The maximum zone-centre phonon frequency without LO shift and band gap of crystals of space group C222 from calculation

For 14 crystals of space group C222, the table gives the maximum zone-centre phonon frequency without LO shift and band gap as calculated with r2SCAN in the unnamed code.

```
crystal	max. phonon at Γ, no LO shift (cm⁻¹)	band gap (eV)
V2Zn5In	243.3	0.0
W2MoSi6	423.6	0.0
ZrHf2TiO8	836.0	3.4
Ga2InP3	375.2	1.6
V2Zn5Pt	252.0	0.0
AlGa5P6	448.2	1.9
V2Zn5Al	293.9	0.0
Zr2HfTiO8	820.2	3.4
Zr3HfO8	796.0	4.6
AlGa2In3Sb6	299.8	0.3
Ga2InN3	665.3	1.1
HfSi3O8	951.9	5.4
Hf2TiO6	965.6	4.8
HfTi3O8	842.9	2.7
```

For the 6 crystals that contain oxygen, the mean band gap is 4.0 eV, compared with 0.6 eV for the rest. A larger band gap mostly goes with a higher maximum zone-centre phonon frequency without LO shift. One exception is Zr3HfO8, whose band gap (4.6 eV) is larger than that of HfTi3O8 (2.7 eV) while its maximum zone-centre phonon frequency without LO shift (796.0 cm⁻¹) is lower than that of HfTi3O8 (842.9 cm⁻¹).

The calculations leave open whether all of these crystals can be made, and some of them exist only on paper.